**Maximum atomic spin moment, defect formation energy and gap between filled and empty levels of point defects in crystals that contain sodium**

Each of the 10 point defects in crystals that contain sodium in this table has its maximum atomic spin moment, defect formation energy and gap between filled and empty levels from a PBE calculation run in Quantum ESPRESSO 7.5.

| crystal | crystal structure | defect | max. spin moment of an atom (μB) | defect formation energy (eV) | gap between filled and empty levels (eV) |
|---|---|---|---|---|---|
| NaLiTa2O6 | R3 | Li vacancy, cell of 39 atoms | 0.07 | 4.7 | 0.000 |
| NaSbO3 | Fd-3m | Na vacancy, cell of 39 atoms | 0.08 | 4.0 | 0.000 |
| Rb3NaMg4F12 | Im-3m | Cu interstitial, cell of 41 atoms | 0.18 | 4.9 | 0.450 |
| NaLiNb2O6 | R3 | Li interstitial, cell of 41 atoms | 0.19 | -0.2 | 0.157 |
| NaSrIn3P4 | P-43m | In vacancy, cell of 35 atoms | 0.25 | 3.1 | 0.000 |
| Na2SeO4 | Fddd | Na interstitial, cell of 29 atoms | 0.26 | 0.5 | 0.533 |
| Na3CaYSe4 | P-43m | Y vacancy, cell of 35 atoms | 0.32 | 7.6 | 0.000 |
| KNaBr2F8 | I422 | Br vacancy, cell of 23 atoms | 0.35 | 3.4 | 0.934 |
| NaHO | P2_1/m | H interstitial, cell of 25 atoms | 0.46 | 2.3 | 0.985 |
| Na3HfF8 | Cmcm | F vacancy (next to 2 F and 4 Na), cell of 23 atoms | 0.47 | -0.4 | 0.562 |

Averaged over the 3 crystals that contain fluorine, the gap between filled and empty levels comes to 0.649 eV. For the others it is 0.239 eV. In most rows, maximum atomic spin moment and gap between filled and empty levels move together: a larger maximum atomic spin moment usually comes with a larger gap between filled and empty levels. The rule does not hold for every pair. The Y vacancy in Na3CaYSe4 has a larger maximum atomic spin moment than the Cu interstitial in Rb3NaMg4F12 (0.32 μB against 0.18 μB), yet a smaller gap between filled and empty levels (0.000 eV against 0.450 eV). The energies given are those of neutral defects, where atoms are exchanged with the pure elements.